# The elastic constant C13, elastic constant C33 and shear modulus of crystals that contain lead from calculation

For 6 crystals that contain lead I computed the elastic constant C13, elastic constant C33 and shear modulus with optB88-vdW. The calculations were carried out in SIESTA, and the table summarizes the results.

```
crystal   structure  C13 (GPa)  C33 (GPa)  shear modulus (GPa)
IrPb         P6/mmm      73.13      204.3                42.89
Li2PbAsN     P4/mmm      25.04      117.5                26.34
SrPbF4         R-3m      62.91      116.2                25.25
CdPbP2        I-42d      40.16       69.5                22.93
CdPbPF       P4/nmm      40.82       68.1                19.68
PbO          P4/nmm      17.37       20.8                10.47
```

The ranking by elastic constant C33 coincides exactly with the ranking by shear modulus. The calculated shear modulus is lowest for PbO, with 10.47 GPa, and highest for IrPb, with 42.89 GPa.